The table lists the degree of spin polarisation near the Fermi level and maximum atomic spin moment of 10 crystals that contain palladium. All values were calculated with SCAN in VASP 6.6.1. All structures were first relaxed. This was done with PBEsol.

<table>
<tr><th>crystal</th><th>degree of spin polarisation (%)</th><th>max. spin moment of an atom (μB)</th></tr>
<tr><td>Co5Pd (R32)</td><td>65.28</td><td>1.897</td></tr>
<tr><td>Fe2PdPt (Pmmm)</td><td>50.70</td><td>3.201</td></tr>
<tr><td>Co5Pd (P4/mmm)</td><td>57.28</td><td>1.960</td></tr>
<tr><td>Fe5Co2NiPd2 (Amm2)</td><td>60.98</td><td>3.143</td></tr>
<tr><td>FePd (WC type)</td><td>74.29</td><td>3.054</td></tr>
<tr><td>MnFeCo3Pd3 (P4mm)</td><td>49.86</td><td>3.651</td></tr>
<tr><td>Co3Pd (P4/mmm)</td><td>53.39</td><td>1.987</td></tr>
<tr><td>Fe2Ni2PdPt3 (Pmm2)</td><td>42.11</td><td>3.431</td></tr>
<tr><td>Ni3Pd (Fm-3m)</td><td>69.76</td><td>0.787</td></tr>
<tr><td>Fe2CoPd5 (P4/mmm)</td><td>47.62</td><td>3.389</td></tr>
</table>

As a rule, the maximum atomic spin moment is smaller in the crystals whose degree of spin polarisation near the Fermi level is higher. The rule is not strict. The trend fails for Fe5Co2NiPd2 and Co3Pd. Their degree of spin polarisation near the Fermi level values are 60.98 % and 53.39 %. Their maximum atomic spin moment values are 3.143 μB and 1.987 μB. The maximum atomic spin moment of Fe5Co2NiPd2 is larger, although its degree of spin polarisation near the Fermi level is higher. Of all the crystals, FePd has the highest degree of spin polarisation near the Fermi level. It is 74.29 %. At the other end stands Fe2Ni2PdPt3, with 42.11 %.